### The defect formation energy, maximum shift of a host atom and outward shift of the neighbours of chlorine vacancies

The defect formation energy, maximum shift of a host atom and outward shift of the neighbours of 7 chlorine vacancies are shown below. They were computed with VASP 6.6.1 at the rev-vdW-DF2 level.

```
crystal,crystal structure,defect,defect formation energy (eV),max. shift of a host atom (Å),mean outward shift of neighbours (Å)
BiClO,P4/nmm,"Cl vacancy, cell of 23 atoms",3.51,0.06,-0.01
ReNCl4,I4,"Cl vacancy, cell of 23 atoms",1.61,0.34,0.32
CrCl3,R-3,"Cl vacancy, cell of 31 atoms",2.77,0.14,0.13
Zn3CdCl8,R-3m,"Cl vacancy (next to 1 Cd and 2 Zn), cell of 23 atoms",3.25,1.19,-0.13
ScAlCl6,R3,"Cl vacancy (site 2 of 2), cell of 31 atoms",4.07,0.39,0.32
NiSnCl2O2,Pmm2,"Cl vacancy (next to 2 Ni), cell of 23 atoms",2.10,0.18,0.00
ZrCl3,P6_3/mcm,"Cl vacancy, cell of 23 atoms",4.35,0.10,0.06
```

No clear link between the outward shift of the neighbours and the maximum shift of a host atom appears in these data. Each defect is neutral. Its energy is given for atoms exchanged with the pure elements.